## Fermi velocity and density of states near the Fermi level for a set of crystals of space group Fd-3m

Each row gives the calculated Fermi velocity and density of states near the Fermi level of one of 12 crystals of space group Fd-3m (LDA (VWN), FLEUR MaX-R8.1). The crystal structures were relaxed beforehand with PBEsol.

| crystal | mean Fermi velocity (×10⁵ m/s) | DOS within 0.2 eV of the Fermi level (states/eV per atom) |
|---|---|---|
| InCd | 11.6 | 0.41 |
| ZnAu | 14.1 | 0.25 |
| AlAg | 9.2 | 0.45 |
| LiZn | 10.1 | 0.30 |
| ZnCd | 15.2 | 0.36 |
| ZnAg | 14.2 | 0.25 |
| InAg | 11.2 | 0.38 |
| NaIn | 7.7 | 0.24 |
| LiCd | 10.3 | 0.33 |
| CdAg | 14.8 | 0.25 |
| MgZn | 11.9 | 0.34 |
| LiAl | 5.5 | 0.18 |

Of all entries, ZnCd has the highest Fermi velocity, at 15.2 ×10⁵ m/s, while LiAl has the lowest, at 5.5 ×10⁵ m/s. The density of states near the Fermi level does not follow the Fermi velocity in any clear way here.